**Maximum atomic spin moment and gap between filled and empty levels in a set of platinum-doped crystals that contain oxygen**

The table below lists the maximum atomic spin moment and gap between filled and empty levels of 11 platinum-doped crystals that contain oxygen, as calculated with PBEsol in VASP 6.6.1.

```
crystal    crystal structure                                                                 defect  max. spin moment of an atom (μB)  gap between filled and empty levels (eV)
LiMgVO4                 Cmcm                                             Pt-doped, cell of 28 atoms                               0.3                                      0.13
LiZn3SbO6               R-3c                                             Pt-doped, cell of 44 atoms                               0.7                                      0.00
Ba6Ni5O15                R32                                             Pt-doped, cell of 26 atoms                               1.5                                      0.04
Cs2NiO2               I4/mmm                                             Pt-doped, cell of 25 atoms                               1.2                                      0.95
Na2SO4                  Fddd                                             Pt-doped, cell of 28 atoms                               0.7                                      0.84
CaCr2O4               spinel                                             Pt-doped, cell of 28 atoms                               2.8                                      0.00
AuPO4                   C2/c                                             Pt-doped, cell of 36 atoms                               0.5                                      0.05
Nb2O5                   C2/c                                             Pt-doped, cell of 28 atoms                               0.3                                      0.00
Al2O3                   R-3c                                             Pt-doped, cell of 40 atoms                               0.6                                      0.00
CrFeO3                   R-3                                             Pt-doped, cell of 40 atoms                               3.7                                      0.00
NaRhO2                  R-3m  Pt-doped, +0.75% biaxial strain in the (0001) plane, cell of 28 atoms                               0.4                                      0.00
```

For this set, the gap between filled and empty levels and the maximum atomic spin moment appear to be unrelated.